### Table of band gaps: crystals of three elements

Listed below are 9 crystals of three elements together with their band gaps. The values come from r2SCAN+D4 calculations performed in VASP. The geometries were taken from an earlier relaxation performed with PBE. The mean atomic mass is not a calculated result but follows directly from the chemical formula.

\begin{tabular}{lrrr}
\hline
crystal & structure & band gap (eV) & mean atomic mass (u) \\
\hline
GaCuO2 & P3m1 & 0.0 & 41.32 \\
Hg7Se5S2 & R3m & 0.0 & 133.08 \\
Cs3Tl2Cl5 & P4/mmm & 4.1 & 98.47 \\
Al3BiO6 & Cm & 1.7 & 38.59 \\
NaH2N & Fddd & 2.3 & 9.75 \\
Cs6Br4O & R-3c & 2.2 & 103.01 \\
CaGa2P2 & P6\_3/mmc & 0.5 & 48.29 \\
MgZnO2 & R-3m & 3.1 & 30.42 \\
KInSe2 & I-42d & 1.8 & 77.97 \\
\hline
\end{tabular}

The band gap and the mean atomic mass appear to be unrelated for the crystals considered here.